For this table I ran VASP 6.6.1 with PBEsol on 15 point defects in crystals that contain titanium and took their change in volume per atom and maximum gap near the Fermi level from the output.

| crystal | crystal structure | defect | change in volume (%) | max. gap near the Fermi level (eV) |
|---|---|---|---|---|
| TiGeO4 | Cmmm | 25% In | 4.5 | 1.5 |
| TiSiC2 | P6_3mc | 25% Sb | 3.6 | 0.7 |
| Sr2ZrTiO6 | I4/m | La-doped, cell of 40 atoms | 0.1 | 2.8 |
| MgTiB2O6 | R-3 | Sb-doped, cell of 40 atoms | 1.5 | 3.0 |
| ZrTi2Pb3O9 | Pmm2 | 11.1% N | 0.3 | 1.5 |
| HfTiO4 | I4_1md | Sn-doped, cell of 36 atoms | 1.4 | 2.4 |
| KLaTi2O6 | P4/mmm | 25% Sb | 3.3 | 2.3 |
| TiO2 | P6_222 | 16.7% Br | 14.1 | 3.3 |
| Zr2HfTiO8 | P-42m | V-doped, cell of 24 atoms | −2.0 | 1.7 |
| TiSi2O6 | C222 | 16.7% N | 2.4 | 2.7 |
| SrTiO3 | cubic perovskite | Ag-doped, cell of 40 atoms | −0.3 | 1.9 |
| BaTiO3 | Pmm2 | 8.33% C, +1.5% biaxial strain in the (100) plane | 2.2 | 0.7 |
| ZrTi3O8 | Cm | Cl-doped, cell of 36 atoms | 2.7 | 2.5 |
| TiSn3Se2S6 | Cm | P-doped, cell of 24 atoms | 2.4 | 0.3 |
| ZrHf2TiO8 | Pm | 6.25% N | 0.5 | 1.6 |

Of all the crystals here, TiO2 with 16.7% Br has the largest change in volume per atom, 14.1 %, and V-doped Zr2HfTiO8 the smallest change in volume per atom, −2.0 %. Change in volume per atom and maximum gap near the Fermi level don't seem to be connected here in any obvious way. Split by whether they contain zirconium, the crystals give mean changes in volume per atom of 0.3 % (those 5) and 3.5 % (the rest).